Mean nearest-neighbour distance and surface energy across films that contain hafnium

The numbers below are calculated, not measured. They give mean nearest-neighbour distance and surface energy for 11 films that contain hafnium, from PET-OMat-S runs in UPET 0.3.1.

| crystal | crystal structure | film | mean nearest-neighbour distance (Å) | surface energy (J/m²) |
|---|---|---|---|---|
| Zr2Hf2CN3(11-20) | R3m | 4.8 Å | 2.174 | 2.76 |
| ZrHf2TiN4(010) | C2/m | 4.7 Å | 2.092 | 2.49 |
| HfCoNiSi2(100) | I-4m2 | 7.4 Å | 2.324 | 2.17 |
| HfTiN(100) | Cmmm | 13.9 Å | 2.130 | 1.92 |
| Hf2GaSi(100) | Pmn2_1 | 3.7 Å | 2.651 | 1.87 |
| ZrHfCN(110) | P4/mmm | 6.9 Å | 2.267 | 1.38 |
| HfSiC2(11-20) | P6_3mc | 8.4 Å | 1.921 | 1.35 |
| Hf3As2S3(10-10) | P-62m | 18.6 Å | 2.519 | 1.26 |
| Zr4HfN5(001) | I4/m | 6.8 Å | 2.235 | 1.15 |
| HfTiO4(001) | C2/m | 19.5 Å | 1.911 | 1.14 |
| HfN(001) | rock salt | 13.6 Å | 2.229 | 1.10 |

Mean nearest-neighbour distance and surface energy don't seem related here. Neither one tells you much about the other. HfN(001) has the lowest surface energy here, 1.10 J/m². At the other end is Zr2Hf2CN3(11-20), with 2.76 J/m².